Density of states near the Fermi level and Fermi velocity across crystals of space group R-3m

Listed are 8 crystals of space group R-3m with their density of states near the Fermi level and Fermi velocity, as calculated with LDA in FLEUR MaX-R8.1. Before the calculations, each structure was relaxed with PBE. Mean atomic masses follow from the chemical formulas and are not results of the calculations.

```
crystal	DOS within 0.2 eV of the Fermi level (states/eV per atom)	mean Fermi velocity (×10⁵ m/s)	mean atomic mass (u)
Ca2N	0.3	4.5	31
AlInBi2	0.6	8.1	140
CoPtO2	0.2	5.6	72
TiTaSi2	0.6	3.9	71
Ni2H	1.2	2.1	39
Hf2CO	0.3	6.8	96
In2TeS	0.5	6.8	97
InCd3	0.4	10.0	113
```

A higher Fermi velocity generally goes with a higher mean atomic mass in this set. The trend does not hold for Ca2N and TiTaSi2. With 4.5 ×10⁵ m/s against 3.9 ×10⁵ m/s, the Fermi velocity of Ca2N is higher, while its mean atomic mass, 31 u against 71 u, is lower.